# Calculated densities of states near the Fermi level for crystals that contain niobium

For 7 crystals that contain niobium, the table gives the densities of states near the Fermi level as calculated with r2SCAN in VASP 6.6.1. Structures were not relaxed with the method used here but earlier, with PBEsol. Unlike the other columns, the mean atomic mass is not calculated but taken from the formula.

```
crystal     structure  DOS within 0.2 eV of the Fermi level (states/eV per atom)  mean atomic mass (u)
NbVN2            P3m1                                                      0.455                 42.97
BaSrZrNbO6      F-43m                                                      0.209                 50.51
Nb3Cr3Si2         R32                                                      0.478                 61.36
Nb3Ga           Pm-3n                                                      1.318                 87.11
NbMo             Cmmm                                                      0.572                 94.43
TiTaNb2Ru4       Amm2                                                      0.872                102.36
NbIr           P4/mmm                                                      0.745                142.56
```

On the whole, the density of states near the Fermi level is higher where the mean atomic mass is higher. NbIr goes against this tendency. Its mean atomic mass is higher than that of Nb3Ga (142.56 u against 87.11 u), yet its density of states near the Fermi level, 0.745 states/eV per atom, is lower than the 1.318 states/eV per atom of Nb3Ga. Looking at the density of states near the Fermi level column, the highest value belongs to Nb3Ga (1.318 states/eV per atom) and the lowest to BaSrZrNbO6 (0.209 states/eV per atom).